Table of ionisation energy, band gap and electron affinity for films that contain selenium

Each row is one of 14 films that contain selenium. The columns give the ionisation energy, band gap and electron affinity. These were calculated in VASP with r2SCAN+rVV10. All structures had been relaxed with PBEsol first. That is a different method from the one used here.

```
crystal           crystal structure                     film  ionisation energy (eV)  band gap (eV)  electron affinity (eV)
Rb2Se(111)             antifluorite                    4.6 Å                   3.134            2.1                     1.0
Sn4PbSe5(110)                I4/mmm                   12.0 Å                   4.120            0.6                     3.5
Pb4TeSe2S(100)               I4/mmm                    9.2 Å                   4.258            0.6                     3.7
NiTeSe(11-20)                  P3m1                    3.7 Å                   4.465            0.2                     4.3
GeSnTeSe(11-20)                 R3m                    8.4 Å                   4.780            0.7                     4.0
Pb5Te4Se(11-20)                R-3m                    9.0 Å                   4.908            1.1                     3.8
CdPbTeSe(11-20)                 R3m                    8.5 Å                   4.992            1.1                     3.8
Ge2SnSe2S(11-20)               P3m1                    4.0 Å                   5.083            1.3                     3.8
Bi2Se3(100)                    Pnma                   17.5 Å                   5.486            1.2                     4.3
Cd2SeS(110)                  P4/mmm                    5.5 Å                   5.520            1.1                     4.4
TaSeN(001)                   P2_1/c                    5.6 Å                   5.864            0.5                     5.3
GaAgSeS(010)                     Cc                    8.2 Å                   5.925            1.8                     4.1
SnSe2(110)                    I-42d                   10.2 Å                   6.176            1.4                     4.8
V2SeO4(010)                       –  12 Å, Se at the surface                   6.405            0.9                     5.5
```

Crystals with a larger electron affinity mostly have a higher ionisation energy. One exception is NiTeSe(11-20). It has a larger electron affinity than Ge2SnSe2S(11-20) (4.3 eV against 3.8 eV), but a lower ionisation energy (4.465 eV against 5.083 eV).

GeSnTeSe(11-20) and CdPbTeSe(11-20) are another exception. GeSnTeSe(11-20) has the larger electron affinity (4.0 eV against 3.8 eV), but its ionisation energy is lower: 4.780 eV against 4.992 eV. The electron affinity ranges from 1.0 eV for Rb2Se(111) to 5.5 eV for V2SeO4(010).